Here are effective electron mass, effective hole mass, band gap and mean nearest-neighbour distance of 11 crystals of 5 elements. Every number comes from an r2SCAN calculation in the unnamed plane-wave code.

```json
[
  {"crystal": "Sc3Al3GaB5N12 (P31m)", "electron mass (mₑ)": 1.268, "hole mass (mₑ)": 0.987, "band gap (eV)": 2.557, "mean nearest-neighbour distance (Å)": 1.70},
  {"crystal": "Ba2Sr3Ta2Nb2O15 (P3m1)", "electron mass (mₑ)": 0.820, "hole mass (mₑ)": 1.485, "band gap (eV)": 3.666, "mean nearest-neighbour distance (Å)": 2.07},
  {"crystal": "ScInSiGeO7 (P1)", "electron mass (mₑ)": 0.455, "hole mass (mₑ)": 2.133, "band gap (eV)": 4.027, "mean nearest-neighbour distance (Å)": 1.75},
  {"crystal": "MgCdSi2As2P2 (C2)", "electron mass (mₑ)": 0.416, "hole mass (mₑ)": 0.300, "band gap (eV)": 1.648, "mean nearest-neighbour distance (Å)": 2.36},
  {"crystal": "Li2YSbTeSe3 (Pm)", "electron mass (mₑ)": 0.336, "hole mass (mₑ)": 0.336, "band gap (eV)": 1.257, "mean nearest-neighbour distance (Å)": 2.77},
  {"crystal": "ZnAu2SiSe2S2 (C2)", "electron mass (mₑ)": 0.228, "hole mass (mₑ)": 0.778, "band gap (eV)": 1.020, "mean nearest-neighbour distance (Å)": 2.29},
  {"crystal": "Al4Ga2As3P2N (Cm)", "electron mass (mₑ)": 0.149, "hole mass (mₑ)": 0.282, "band gap (eV)": 0.357, "mean nearest-neighbour distance (Å)": 2.23},
  {"crystal": "Zn4Cd8Te4Se5S3 (P1)", "electron mass (mₑ)": 0.117, "hole mass (mₑ)": 0.319, "band gap (eV)": 1.153, "mean nearest-neighbour distance (Å)": 2.54},
  {"crystal": "Mg2Hg2TeSe2S (Pm)", "electron mass (mₑ)": 0.090, "hole mass (mₑ)": 0.195, "band gap (eV)": 0.432, "mean nearest-neighbour distance (Å)": 2.58},
  {"crystal": "Cd2SiGeAs3P (P1)", "electron mass (mₑ)": 0.071, "hole mass (mₑ)": 0.149, "band gap (eV)": 0.873, "mean nearest-neighbour distance (Å)": 2.39},
  {"crystal": "AlIn5SbAs3P2 (P1)", "electron mass (mₑ)": 0.059, "hole mass (mₑ)": 0.140, "band gap (eV)": 0.555, "mean nearest-neighbour distance (Å)": 2.54}
]
```

The mean nearest-neighbour distance of Li2YSbTeSe3 is the largest in the set (2.77 Å), and that of Sc3Al3GaB5N12 is the smallest (1.70 Å). Crystals with a larger effective electron mass tend to have a smaller mean nearest-neighbour distance, though not without exceptions. The tendency breaks for Li2YSbTeSe3 and Cd2SiGeAs3P. Although the effective electron mass of Li2YSbTeSe3 (0.336 mₑ) is larger than that of Cd2SiGeAs3P (0.071 mₑ), the mean nearest-neighbour distance of Li2YSbTeSe3 (2.77 Å) is larger than that of Cd2SiGeAs3P (2.39 Å).